Crystals that contain nickel: elastic constant C33, formation energy and elastic constant C12

The elastic constant C33, formation energy and elastic constant C12 given here for 16 crystals that contain nickel were calculated, with PET-OMat-S as the method and UPET 0.3.1 as the code.

```
crystal,structure,C33 (GPa),formation energy (eV/atom),C12 (GPa)
CoNi2Cu2Rh,P3m1,316,0.0794,130.3
FeNi2Ir3,P3m1,437,0.0323,176.6
MnCo2Ni,P4mm,199,0.0139,-20.9
MnCo2Ni4Pd,P-4m2,203,0.0062,134.1
NiAuPdSn,P3m1,187,-0.0905,93.8
MnNi5Pt6,P4/mmm,283,-0.1490,128.8
GdCo3Ni2,P6/mmm,242,-0.1553,106.0
Ni7Sn4,P-6m2,239,-0.1775,144.1
NiRh2Ge3,P-3m1,124,-0.2069,150.2
Li2GaNi3,R-3m,184,-0.2086,62.5
Al4NiRu,R-3m,173,-0.3751,90.2
Ti2Ta2Al5Ni,P4mm,171,-0.3939,52.5
SrGaNi2Si,I4mm,73,-0.4788,17.6
La2Ni2Sn,P4/mbm,87,-0.5384,57.9
PrNi2Si3,P6/mmm,270,-0.5830,104.3
CsNiCl3,P6_3/mmc,48,-1.3879,9.4
```

At the top of the range in formation energy sits CoNi2Cu2Rh with 0.0794 eV/atom, and at the bottom CsNiCl3 with -1.3879 eV/atom. The formation energy and the elastic constant C33 broadly follow each other in this table: where one is higher, the other is mostly higher. Against the tendency, the elastic constant C33 of NiRh2Ge3 is lower than that of PrNi2Si3 (124 GPa against 270 GPa), even though NiRh2Ge3 has the higher formation energy (-0.2069 eV/atom against -0.5830 eV/atom). Averaged over the 4 crystals that contain cobalt, the formation energy is -0.0139 eV/atom. For the rest it is -0.3798 eV/atom.